Effective hole mass and band gap in a set of crystals of three elements

This table collects calculated effective hole mass and band gap for 12 crystals of three elements, obtained with LAK in VASP.

| crystal | structure | hole mass (mₑ) | band gap (eV) |
|---|---|---|---|
| LuScF6 | P2/m | 2.4 | 6.3 |
| CsBaBr3 | Pnma | 1.8 | 4.9 |
| LiBrO3 | R3m | 1.0 | 4.2 |
| LiNbO3 | R3c | 1.9 | 3.9 |
| PbSO3 | P2_1/m | 3.1 | 3.8 |
| CsCaH3 | cubic perovskite | 1.0 | 3.8 |
| HfSnO4 | P-42_1m | 1.7 | 3.5 |
| Sr4Se3S | Pm-3m | 0.5 | 2.9 |
| YGaN2 | R-3m | 0.7 | 2.2 |
| Al4As3P | P-43m | 0.3 | 2.1 |
| HfTiO4 | R-3m | 0.7 | 2.0 |
| In2BP3 | I-4m2 | 0.2 | 0.9 |

Crystals with a larger band gap mostly have a larger effective hole mass as well. An exception is CsBaBr3, whose band gap of 4.9 eV is larger than that of PbSO3 (3.8 eV), while its effective hole mass, 1.8 mₑ, is smaller than that of PbSO3, 3.1 mₑ. Among these crystals, the band gap is largest for LuScF6 (6.3 eV) and smallest for In2BP3 (0.9 eV).